**Computed lattice parameter c and shear modulus of crystals of space group P4/mmm that contain sulfur**

We computed lattice parameter c and shear modulus with MACE-MPA-0+D3(BJ) in MACE 0.3.16 for 6 crystals of space group P4/mmm that contain sulfur, and the table gives the results.

| crystal | c (Å) | shear modulus (GPa) |
|---|---|---|
| CaSn3Se2S2 | 5.86 | 20.89 |
| CaSn3SeS3 | 5.83 | 21.04 |
| Yb2SO | 5.14 | 46.84 |
| BaSrSO | 6.01 | 32.14 |
| NaTaSO2 | 4.97 | 79.88 |
| BaTiSO2 | 4.78 | 67.46 |

- The largest lattice parameter c in the table belongs to BaSrSO (6.01 Å), the smallest to BaTiSO2 (4.78 Å).
- There is a clear tendency in the table for a larger lattice parameter c to come with a lower shear modulus.
- The tendency does not hold for BaSrSO compared with CaSn3Se2S2. Although the lattice parameter c of BaSrSO is larger, at 6.01 Å against 5.86 Å, its shear modulus of 32.14 GPa is higher than the 20.89 GPa of CaSn3Se2S2.